We calculate the band gap and surface energy of 6 films that contain tin. We use r2SCAN and run the calculations in VASP. The table below shows the results.

```
crystal           crystal structure    film  band gap (eV)  surface energy (J/m²)
SnPb4TeS4(11-20)                R3m   4.2 Å            1.6                   0.18
InAgSn(11-20)                  P3m1   5.2 Å            0.0                   0.45
BeAg2SnSe4(100)                 I-4  11.8 Å            0.0                   0.74
NiIrSn4(101)                 P4/mmm   3.6 Å            0.0                   0.81
CuSn(10-10)               NiAs type  14.3 Å            0.0                   0.86
Cu3Sn(0001)                P6_3/mmc   6.3 Å            0.0                   1.07
```

At the top of the surface energy scale stands Cu3Sn(0001), with 1.07 J/m². At the bottom stands SnPb4TeS4(11-20), with 0.18 J/m². The surface energy and the band gap tend to move in opposite directions. A higher surface energy usually goes with a smaller band gap.